Effective hole mass and band gap computed for a set of crystals that contain caesium

The values of effective hole mass and band gap shown here for 11 crystals that contain caesium were obtained from calculations with PBE, run in SIESTA 5.4.2. All crystals were first relaxed with PBEsol, and the calculations were then performed on the relaxed structures.

```
crystal,structure,hole mass (mₑ),band gap (eV)
CsKScAgCl6,P4/nmm,0.845,3.212
CsYO2,P6_3/mmc,1.058,2.866
CsLiTaNbO6,R3m,1.663,2.727
Cs4ZrHfIBr11,Cm,1.208,2.420
Cs2CdPbBr3Cl3,R3m,0.599,2.158
CsInO2,P6_3/mmc,0.859,2.146
Cs2CdPbBr3Cl3,R-3m,0.597,2.109
CsLuS2,R-3m,0.496,1.908
CsRbPb2IBr2Cl3,Pmm2,0.200,1.633
Cs2Pb2IBr2Cl3,Pmm2,0.203,1.600
Cs2Pb2I3Br3,Pmmm,0.121,1.163
```

In band gap, the table spans from Cs2Pb2I3Br3, at 1.163 eV, up to CsKScAgCl6, at 3.212 eV. There is a general tendency for a larger band gap to go with a larger effective hole mass. The comparison of CsKScAgCl6 with Cs4ZrHfIBr11 runs against the tendency: the band gap of CsKScAgCl6 is larger (3.212 eV against 2.420 eV), whereas its effective hole mass is smaller (0.845 mₑ against 1.208 mₑ).